# Mean nearest-neighbour distance, formation energy and minimum direct gap in crystals that contain gold

For 8 crystals that contain gold, mean nearest-neighbour distance, formation energy and minimum direct gap were calculated with PBEsol, using VASP. The table gives the results.

```json
[
  {"crystal": "GaAuSnS4", "structure": "I-4", "mean nearest-neighbour distance (Å)": 2.34, "formation energy (eV/atom)": -0.376, "minimum direct gap (eV)": 0.80},
  {"crystal": "AgAu3O2", "structure": "R-3m", "mean nearest-neighbour distance (Å)": 2.07, "formation energy (eV/atom)": 0.012, "minimum direct gap (eV)": 1.07},
  {"crystal": "LaGaAu2O4", "structure": "C2/m", "mean nearest-neighbour distance (Å)": 2.02, "formation energy (eV/atom)": -1.602, "minimum direct gap (eV)": 1.11},
  {"crystal": "CsLaAu4O8", "structure": "I-4", "mean nearest-neighbour distance (Å)": 2.10, "formation energy (eV/atom)": -1.046, "minimum direct gap (eV)": 1.51},
  {"crystal": "CsAu3S2", "structure": "P-3m1", "mean nearest-neighbour distance (Å)": 2.55, "formation energy (eV/atom)": -0.458, "minimum direct gap (eV)": 1.93},
  {"crystal": "LaAuS2", "structure": "Pnnm", "mean nearest-neighbour distance (Å)": 2.45, "formation energy (eV/atom)": -1.389, "minimum direct gap (eV)": 1.44},
  {"crystal": "CsAu3O2", "structure": "P-3m1", "mean nearest-neighbour distance (Å)": 2.31, "formation energy (eV/atom)": -0.391, "minimum direct gap (eV)": 1.75},
  {"crystal": "Sr2Au2SeSF2", "structure": "P4mm", "mean nearest-neighbour distance (Å)": 2.58, "formation energy (eV/atom)": -1.919, "minimum direct gap (eV)": 0.28}
]
```

Of all entries, CsAu3S2 shows the largest minimum direct gap (1.93 eV) and Sr2Au2SeSF2 the smallest (0.28 eV). Across these crystals, minimum direct gap does not follow formation energy in any clear way. Of the crystals listed, 3 contain caesium. For them the minimum direct gap averages 1.73 eV. The remaining crystals average 0.94 eV.